Crystals that contain fluorine and their calculated minimum direct gaps

Listed below are the minimum direct gaps of 9 crystals that contain fluorine, as calculated in GPAW with TASK. Structural relaxation had been carried out beforehand with r2SCAN, and the resulting structures were used without further change. It should be kept in mind that the mean atomic mass follows from the formula and is therefore not an outcome of the calculations.

| crystal | structure | mean atomic mass (u) | minimum direct gap (eV) |
|---|---|---|---|
| BaMnSbF | P4/nmm | 83.26 | 1.64 |
| Rb3TeF | Pm-3m | 80.60 | 4.83 |
| CaTlF3 | cubic perovskite | 60.29 | 6.65 |
| CsCaF3 | cubic perovskite | 46.00 | 10.71 |
| Na3TeF | Pm-3m | 43.11 | 5.44 |
| InF3 | ReO3 type | 42.95 | 7.05 |
| Ca3PbF8 | Pm-3m | 39.95 | 7.73 |
| RbCaF3 | cubic perovskite | 36.51 | 10.48 |
| Sc3C2F | P-3m1 | 29.65 | 1.09 |

The minimum direct gap ranges from 1.09 eV for Sc3C2F to 10.71 eV for CsCaF3. For the crystals considered here, the mean atomic mass and the minimum direct gap vary largely independently of each other.